### The electron affinity, band gap and ionisation energy of films that contain iodine

We have now completed HSE03 calculations in VASP 6.6.1 for 9 films that contain iodine, and the table below gives the resulting electron affinity, band gap and ionisation energy for each of them. We took the crystal structures as relaxed earlier with PBEsol.

```
crystal	crystal structure	film	electron affinity (eV)	band gap (eV)	ionisation energy (eV)
KI(001)	–	8 Å, K at the surface	1.772	4.5	6.27
TlI(001)	–	8 Å, Tl at the surface	2.568	3.7	6.25
Li3Ag2I5(110)	–	10 Å, Ag at the surface	3.742	2.6	6.36
CsI(001)	–	8 Å, Cs at the surface	1.312	4.7	6.01
Tl3IBr2(11-20)	P-6m2	9.1 Å	2.590	2.9	5.45
CuI(110)	zinc blende	18.9 Å	2.798	2.6	5.42
LiI(110)	–	10 Å, Li at the surface	1.901	4.3	6.21
Cs2SnI6(111)	Fm-3m	20.0 Å	5.361	0.8	6.13
RbI(001)	–	8 Å, Rb at the surface	1.611	4.6	6.18
```

Looking across the table, the electron affinity and the band gap mostly move in opposite directions, so that a larger electron affinity usually comes with a smaller band gap.